This table collects calculated band gap, lattice parameter b, maximum atomic spin moment and volume per atom for 6 crystals of space group Ibam, obtained with PBE as implemented in GPAW.

```
crystal   band gap (eV)  b (Å)  max. spin moment of an atom (μB)  volume per atom (Å³)
Rb2MnSe2            1.1  13.87                               4.1                 34.12
Rb2MnS2             1.1  13.29                               4.1                 30.45
Cs2MnS2             1.2  14.00                               4.1                 34.07
Rb2MnTe2            0.9  14.79                               4.1                 40.72
K2MnTe2             0.8  14.27                               4.1                 37.23
Cs2CoS2             0.0  13.93                               2.2                 32.49
```

Of all entries, Rb2MnTe2 has the largest volume per atom (40.72 Å³) and Rb2MnS2 the smallest (30.45 Å³). Crystals with a larger lattice parameter b mostly have a larger volume per atom as well. For Cs2MnS2 and Rb2MnSe2, the tendency is reversed. Although Cs2MnS2 has the larger lattice parameter b (14.00 Å against 13.87 Å), its volume per atom of 34.07 Å³ is smaller than that of Rb2MnSe2, 34.12 Å³. Taking only the 3 crystals that contain sulfur, the mean volume per atom comes to 32.34 Å³. The remaining crystals give 37.36 Å³. Slightly too low densities are typical of PBE, since it usually gives volumes slightly larger than measured.